Table of band gap on the k-point mesh and net spin moment per atom for crystals of space group R-3

The following table holds results for 6 crystals of space group R-3, namely their band gap on the k-point mesh and net spin moment per atom. These were computed with r2SCAN in VASP 6.6.1. The calculations start from structures that were relaxed earlier with PBE+U. A gap below 0.1 eV counts as zero. The mean atomic mass in the table is not a result of the calculations. It follows directly from the chemical formula.

<table>
<tr><th>crystal</th><th>mean atomic mass (u)</th><th>gap on the k-point mesh (eV)</th><th>net moment per atom (μB)</th></tr>
<tr><td>SrFe2As2O8</td><td>36.70</td><td>0.2</td><td>0.61</td></tr>
<tr><td>Mn3ZnO7</td><td>31.11</td><td>1.8</td><td>0.82</td></tr>
<tr><td>K6V6NiO14</td><td>30.48</td><td>0.1</td><td>0.45</td></tr>
<tr><td>V3CuO7</td><td>29.85</td><td>0.0</td><td>0.18</td></tr>
<tr><td>Na2MnNiF6</td><td>27.36</td><td>2.7</td><td>0.30</td></tr>
<tr><td>CoGeB2O6</td><td>24.92</td><td>1.9</td><td>0.30</td></tr>
</table>

The two ends of the net spin moment per atom column are Mn3ZnO7, whose value of 0.82 μB is the largest, and V3CuO7, whose value of 0.18 μB is the smallest. As a general tendency, the net spin moment per atom and the mean atomic mass rise together: crystals whose net spin moment per atom is larger usually have a higher mean atomic mass. V3CuO7 and CoGeB2O6 are one counterexample. The net spin moment per atom of CoGeB2O6 (0.30 μB) is larger than that of V3CuO7 (0.18 μB), but the mean atomic mass of CoGeB2O6 (24.92 u) is lower than that of V3CuO7 (29.85 u).